Results for elemental crystals: elastic constant C12, band gap, elastic constant C33 and elastic constant C44

The table below lists the elastic constant C12, band gap, elastic constant C33 and elastic constant C44 of 6 elemental crystals, all calculated with LDA in the unnamed plane-wave code.

```
crystal  structure  C12 (GPa)  band gap (eV)  C33 (GPa)  C44 (GPa)
Se          P3_221         15           0.23        117      46.80
Se          P3_121         15           0.24        117      46.64
Al             hcp         63           0.00        122      13.31
Al        P6_3/mmc         62           0.00        124      27.04
S           P3_221          9           1.33        135      22.48
Mg          I4/mmm         43           0.00         52      32.28
```

Crystals with a larger band gap mostly had a lower elastic constant C12.